### Table of formation energy and effective electron mass for crystals that contain tin

For 9 crystals that contain tin, the formation energy and effective electron mass were calculated with PBE, using VASP. The results are given in the table below. The column of mean atomic mass requires no calculation, as it is determined by the formula.

| crystal | formation energy (eV/atom) | mean atomic mass (u) | electron mass (mₑ) |
|---|---|---|---|
| ZrHfSiSnO8 (Pmm2) | -2.72 | 45 | 0.619 |
| Sr3ZrSn2O9 (P-3m1) | -2.56 | 49 | 0.327 |
| Al2SnO5 (P-1) | -2.40 | 32 | 0.344 |
| BaHfSnPbO6 (I-4) | -2.39 | 74 | 0.414 |
| Mg3ZnSn2O8 (Pm) | -2.05 | 36 | 0.269 |
| ZnSn2PbO4 (I4mm) | -1.25 | 72 | 0.494 |
| Cs2SnPbI6 (P4/mmm) | -1.09 | 135 | 0.146 |
| AuSn2SbO6 (Pmm2) | -1.01 | 65 | 0.538 |
| Sn2Pb4TeSeS4 (Amm2) | -0.44 | 117 | 0.541 |

The largest effective electron mass in the table belongs to ZrHfSiSnO8, at 0.619 mₑ, and the smallest to Cs2SnPbI6, at 0.146 mₑ. In this set of crystals, the effective electron mass does not follow the formation energy in any recognizable way.